# Films that contain tantalum: density of states near the Fermi level and work function

This table gives density of states near the Fermi level and work function for 10 films that contain tantalum, all values calculated with RPBE in SIESTA. Before these calculations, the structures were relaxed with PBEsol.

```
crystal            crystal structure                    film  DOS within 0.2 eV of the Fermi level (states/eV per atom)  work function (eV)
TiTa(010)                       Cmmm                  11.5 Å                                                      1.792               3.957
Ta6Mo(001)                      C2/m                  14.5 Å                                                      1.055               3.153
Ti2TaAl3(110)                   Pmmm                   6.9 Å                                                      0.989               4.076
Ta2Se(100)                    P4/nmm                   6.7 Å                                                      0.836               3.525
TaC(11-20)                   WC type                  10.6 Å                                                      0.597               3.459
Ta2NbSi6(001)                   C222                  19.7 Å                                                      0.565               3.886
TaAl3(100)                    I4/mmm                  15.3 Å                                                      0.325               3.994
Ta6Nb3C2N7(10-10)                  –  14 Å, C at the surface                                                      0.310               4.275
TaNbC2(100)                     C2/m                  17.8 Å                                                      0.288               3.311
ScTaC2(11-20)                   R-3m                   9.5 Å                                                      0.274               3.172
```

The table shows no clear relation between density of states near the Fermi level and work function. Among these crystals the work function is largest for Ta6Nb3C2N7(10-10) (4.275 eV) and smallest for Ta6Mo(001) (3.153 eV).